Point defects in crystals that contain sulfur compared by distance to the site's neighbours and change in volume per atom

Calculations with PET-OMat-S+D3(BJ) in UPET give the distance to the site's neighbours and change in volume per atom of 13 point defects in crystals that contain sulfur, collected in the table below.

```
crystal    crystal structure                      defect  mean distance to neighbours (Å)  change in volume (%)
ZnS              zinc blende                    6.25% Ag                            2.476                  1.31
SnS2               CdI2 type  Sb-doped, cell of 27 atoms                            2.619                 -0.71
SnSeS                 P6_3mc                    12.5% Cl                            2.770                 -0.28
CuInS2                 I-42d                      10% Pt                            2.369                  0.73
Cd2SeS                  P3m1                      25% As                            2.642                  1.22
GaInS2                 P-3m1                    6.25% As                            2.434                  0.41
PtSnSe2S2               P3m1   P-doped, cell of 36 atoms                            2.361                 -0.91
ZnHgSeS                 Pmm2   I-doped, cell of 32 atoms                            2.898                  2.04
GaS                     R-3m                       25% C                            2.180                 -6.90
WMo3Se7S                P3m1  Bi-doped, cell of 36 atoms                            2.852                  1.28
Hf2TiS6                 C2/m   V-doped, cell of 36 atoms                            2.408                 -0.74
ZrHf2SnS8               P2/m  Ti-doped, cell of 24 atoms                            2.461                 -1.98
Ga2S3                     Cc  As-doped, cell of 40 atoms                            2.417                  0.96
```

As a rule, change in volume per atom and distance to the site's neighbours rise together in this table. The tendency has exceptions, among them CuInS2 with 10% Pt and Ti-doped ZrHf2SnS8. Although the change in volume per atom of CuInS2 with 10% Pt is larger, at 0.73 % against -1.98 %, its distance to the site's neighbours is smaller: 2.369 Å against 2.461 Å. Likewise, the change in volume per atom of As-doped Ga2S3 is larger than that of Sb-doped SnS2, 0.96 % compared with -0.71 %, and still its distance to the site's neighbours is smaller: 2.417 Å for As-doped Ga2S3, 2.619 Å for Sb-doped SnS2. On average, the change in volume per atom comes to -1.84 % for the 3 crystals that contain gallium, and to 0.20 % for the rest. I-doped ZnHgSeS tops the list for change in volume per atom with 2.04 %, while GaS with 25% C comes last with -6.90 %.